**Table of mean nearest-neighbour distance and band gap for crystals that contain zinc**

We calculate the mean nearest-neighbour distance and band gap of 17 crystals that contain zinc with PBE, using the unnamed code, and collect the results in the table below.

| crystal | mean nearest-neighbour distance (Å) | band gap (eV) |
|---|---|---|
| Zn4CdHg3Se8 (R3m) | 2.5382 | 0.00 |
| ZnHgSeS (R3m) | 2.4874 | 0.00 |
| ZnCd3SeS3 (Amm2) | 2.4772 | 1.01 |
| MgZn3Se4 (Pm-3m) | 2.7035 | 0.00 |
| MnZn (CsCl type) | 2.5916 | 0.00 |
| MgZn3P2S (P4/mmm) | 2.4951 | 0.00 |
| ZnAg2SnS4 (I-42m) | 2.4362 | 0.18 |
| LaZnGaPt (R3m) | 2.7271 | 0.00 |
| Zn2NiPt (Pmmm) | 2.5954 | 0.00 |
| Zn2CdHgSe4 (Pmm2) | 2.5465 | 0.26 |
| TiZnCS (R3m) | 2.0397 | 0.54 |
| Li2MgZnAg4 (R-3m) | 2.7322 | 0.00 |
| Zn4Cd2Te3S3 (Cm) | 2.4859 | 0.47 |
| ZnCoSn8 (C222) | 2.7253 | 0.00 |
| Mg5ZnAl3GaO12 (Cm) | 1.9423 | 2.83 |
| Mg2Zn3CdO6 (P31m) | 2.0039 | 1.24 |
| MgZn3S4 (R-3m) | 2.5608 | 0.32 |

You can see a tendency for the band gap to be smaller where the mean nearest-neighbour distance is larger. The tendency breaks for MgZn3S4 and ZnHgSeS. With 2.5608 Å against 2.4874 Å, the mean nearest-neighbour distance of MgZn3S4 is larger, yet its band gap (0.32 eV) is larger than that of ZnHgSeS (0.00 eV). Li2MgZnAg4 has the largest mean nearest-neighbour distance in the table, 2.7322 Å, and Mg5ZnAl3GaO12 has the smallest, 1.9423 Å.